Lattice parameter a, band gap and density were calculated for 6 crystals of space group P-43m that contain nitrogen with revTPSS in VASP and are collected below. The mean atomic mass needs no calculation and is given from the formula.

| crystal | mean atomic mass (u) | a (Å) | band gap (eV) | density (g/cm³) |
|---|---|---|---|---|
| GaAl3N4 | 25.84 | 4.42 | 3.33 | 3.99 |
| Al3InN4 | 31.47 | 4.54 | 2.35 | 4.47 |
| Sc3GaN4 | 32.58 | 4.81 | 1.93 | 3.89 |
| AlIn3N4 | 53.43 | 4.86 | 0.30 | 6.19 |
| GaIn3N4 | 58.78 | 4.90 | 0.00 | 6.64 |
| In4PN3 | 66.53 | 5.25 | 0.00 | 6.10 |

The largest lattice parameter a belongs to In4PN3 (5.25 Å) and the smallest to GaAl3N4 (4.42 Å). The order of the crystals is the same whether sorted by mean atomic mass or by lattice parameter a. Averaged over the 3 crystals that contain aluminium, the lattice parameter a is 4.61 Å. Over the rest it is 4.99 Å.